## Computed maximum atomic spin moment and density of states near the Fermi level for point defects in crystals that contain manganese

The table lists the maximum atomic spin moment and density of states near the Fermi level of 6 point defects in crystals that contain manganese, calculated with PW91 in FLEUR. The structures used here had been relaxed with PBEsol in a previous step.

```json
[
  {"crystal": "MnCo6Pt", "crystal structure": "P4/mmm", "defect": "4.17% Zn", "max. spin moment of an atom (μB)": 2.2, "DOS within 0.4 eV of the Fermi level (states/eV per atom)": 1.438},
  {"crystal": "MnCoNi3Pt3", "crystal structure": "P4mm", "defect": "16.7% Fe", "max. spin moment of an atom (μB)": 3.4, "DOS within 0.4 eV of the Fermi level (states/eV per atom)": 1.069},
  {"crystal": "NbMnSi", "crystal structure": "P-62m", "defect": "16.7% Ga", "max. spin moment of an atom (μB)": 0.6, "DOS within 0.4 eV of the Fermi level (states/eV per atom)": 0.759},
  {"crystal": "MnFeNi5Pt", "crystal structure": "P4/mmm", "defect": "20% Li", "max. spin moment of an atom (μB)": 3.3, "DOS within 0.4 eV of the Fermi level (states/eV per atom)": 0.750},
  {"crystal": "MnAlIn", "crystal structure": "Fmmm", "defect": "25% Ge", "max. spin moment of an atom (μB)": 1.9, "DOS within 0.4 eV of the Fermi level (states/eV per atom)": 0.628},
  {"crystal": "MnGa", "crystal structure": "P4/mmm", "defect": "25% Mo, +1.5% biaxial strain in the (001) plane", "max. spin moment of an atom (μB)": 2.8, "DOS within 0.4 eV of the Fermi level (states/eV per atom)": 0.556}
]
```

The largest maximum atomic spin moment belongs to MnCoNi3Pt3 with 16.7% Fe (3.4 μB). The smallest belongs to NbMnSi with 16.7% Ga (0.6 μB). A plot of the maximum atomic spin moment against the density of states near the Fermi level would show no clear trend for this set. The 3 crystals that contain platinum have a mean maximum atomic spin moment of 3.0 μB. For the others, the mean is 1.8 μB.